The 9 point defects in crystals that contain aluminium in the table come with their gap between filled and empty levels and maximum atomic spin moment. These are PBE+D3(BJ) results from SIESTA. Structure relaxation was done separately, with PBEsol.

| crystal | crystal structure | defect | gap between filled and empty levels (eV) | max. spin moment of an atom (μB) |
|---|---|---|---|---|
| AlBN2 | P3m1 | N vacancy (next to 1 B), cell of 35 atoms | 0.687 | 0.34 |
| AlH6ClO4 | C2/c | Se-doped, cell of 48 atoms | 0.399 | 0.83 |
| Al2TeSe | – | 16.7% As, sheet | 0.119 | 0.41 |
| AlGa5N6 | Cm | Ga vacancy (site 4 of 5), cell of 35 atoms | 0.117 | 0.58 |
| AlB3P4 | P-43m | P interstitial, cell of 33 atoms | 0.044 | 0.24 |
| InAlN2 | R3m | Pb-doped, cell of 28 atoms | 0.000 | 0.20 |
| LaAl2BiO6 | I-42m | La vacancy, cell of 39 atoms | 0.000 | 0.18 |
| Al3InO6 | R3 | Sn-doped, cell of 40 atoms | 0.000 | 0.31 |
| AlGa4As5 | R3m | As vacancy (site 4 of 5), cell of 39 atoms | 0.000 | 0.17 |

The largest maximum atomic spin moment in the table belongs to Se-doped AlH6ClO4, at 0.83 μB. The smallest belongs to the As vacancy in AlGa4As5, at 0.17 μB. On the whole, the gap between filled and empty levels is larger in crystals whose maximum atomic spin moment is larger. The Ga vacancy in AlGa5N6 and the N vacancy in AlBN2 go against this tendency. The Ga vacancy in AlGa5N6 has the larger maximum atomic spin moment (0.58 μB against 0.34 μB), but its gap between filled and empty levels is smaller (0.117 eV against 0.687 eV).